## Table: effective hole mass and band gap of crystals that contain silicon

This table collects calculated effective hole mass and band gap for 11 crystals that contain silicon. The calculations used optB88-vdW and were carried out in SIESTA 5.4.2. The calculations use geometries relaxed earlier with PBE.

```
crystal,hole mass (mₑ),band gap (eV)
Si11Ge (Cm),0.21,0.67
ZnSiN2 (R3m),0.58,0.77
SiC (P6_3mc),0.64,1.93
HfSiC2 (P3m1),0.85,0.91
Si2GeSnO8 (Cmmm),1.46,2.02
SiGeSn2O8 (P2/m),1.48,0.93
Zr2SiGeO8 (Cmmm),1.77,1.12
Si2TeS3 (C2),1.84,2.20
Zr2TiSiO8 (Cmmm),1.97,1.57
Zn2SiSnO6 (R3),2.20,2.18
HfSiO4 (I4_1/amd),2.32,5.15
```

In general, a larger effective hole mass goes with a larger band gap in this table. Compare SiGeSn2O8 and SiC: the effective hole mass is 1.48 mₑ for SiGeSn2O8 and 0.64 mₑ for SiC, so SiGeSn2O8 has the larger effective hole mass. Its band gap is nevertheless smaller, at 0.93 eV against 1.93 eV.

The tendency also fails for Zr2SiGeO8 relative to Si2GeSnO8. The effective hole mass of Zr2SiGeO8 is larger (1.77 mₑ compared with 1.46 mₑ), whereas its band gap is smaller, with 1.12 eV compared with 2.02 eV. The largest and smallest values of band gap are found for HfSiO4 (5.15 eV) and Si11Ge (0.67 eV) respectively.